### Density of states near the Fermi level and change in volume per atom of point defects in crystals that contain silicon

For 17 point defects in crystals that contain silicon, I computed the density of states near the Fermi level and change in volume per atom with GPAW 26.7.0 at the r2SCAN level, and the results are collected in the following table.

| crystal | crystal structure | defect | DOS within 0.4 eV of the Fermi level (states/eV per atom) | change in volume (%) |
|---|---|---|---|---|
| Si3C | R-3m | S-doped, cell of 32 atoms | 0.093 | 4.479 |
| Ti5W3Si6Ge2 | Pmm2 | 16.7% As | 0.460 | 1.435 |
| Ti3SiC2 | P6_3/mmc | 25% N | 0.336 | -1.566 |
| Si7Ge | R3 | Sb-doped, cell of 32 atoms | 0.153 | 1.203 |
| Si4Ge3Sn | P3m1 | 6.25% Al | 0.086 | 0.663 |
| TaSi3C4 | P3m1 | 12.5% N | 0.183 | -1.117 |
| Si5Ge2C3 | Cm | 10% Ga | 0.107 | -0.561 |
| Ti5Si3 | P6_3/mcm | 10% Nb | 0.699 | 0.250 |
| Zr3Ti5Si8 | Pm | 20% Ag | 0.478 | 2.122 |
| SrAuSi3 | I4mm | Ag-doped, cell of 25 atoms | 0.264 | 0.294 |
| PdPtSi2 | P2_1/m | 25% Ge | 0.250 | 2.162 |
| ZrHfCo4Si4 | P4/mmm | 12.5% Ge | 0.499 | 0.980 |
| Si2GeC | P3m1 | 25% B | 0.132 | 1.086 |
| TiSi2 | Fddd | 25% Nb | 0.271 | 0.993 |
| CaSi2 | R-3m | As-doped, cell of 24 atoms | 0.238 | 0.002 |
| Pt4Si3Ge | P2_1/m | 12.5% Ag | 0.276 | 1.635 |
| PtSi | Pnma | 25% Pd | 0.245 | -0.494 |

The density of states near the Fermi level ranges from 0.086 states/eV per atom for Si4Ge3Sn with 6.25% Al to 0.699 states/eV per atom for Ti5Si3 with 10% Nb. In this table, the density of states near the Fermi level and the change in volume per atom show no clear relation to each other. The mean density of states near the Fermi level is 0.449 states/eV per atom for the 5 crystals that contain titanium and 0.210 states/eV per atom for the others.